Elastic constant C44 and formation energy of 15 crystals with the Heusler structure, from SevenNet-l3i5 calculations in SevenNet. Unlike the other columns, mean atomic mass follows directly from the formula.

```
crystal  C44 (GPa)  formation energy (eV/atom)  mean atomic mass (u)
ZnFe2Ru         56                        0.09                    70
LiPd2Ge         47                       −0.62                    73
NaLi2Sb         10                       −0.58                    40
TaAgRu2         45                        0.01                   123
CdNi2Ru         53                        0.26                    83
Zn2FeSi         36                        0.24                    54
MnAlFe2        119                       −0.24                    48
Ni2PdSn         56                       −0.23                    86
TaAlFe2         94                       −0.49                    80
CoAg2Ru        102                        0.74                    94
Ni2PtSn         56                       −0.23                   108
Ta2IrW          88                       −0.34                   184
NiCu2Pb         26                        0.27                    98
Ni2RuSn         63                       −0.01                    84
FeNi2Si         49                       −0.32                    50
```

The highest elastic constant C44 belongs to MnAlFe2 at 119 GPa, the lowest elastic constant C44 to NaLi2Sb at 10 GPa. Between elastic constant C44 and mean atomic mass there is no clear trend in these data.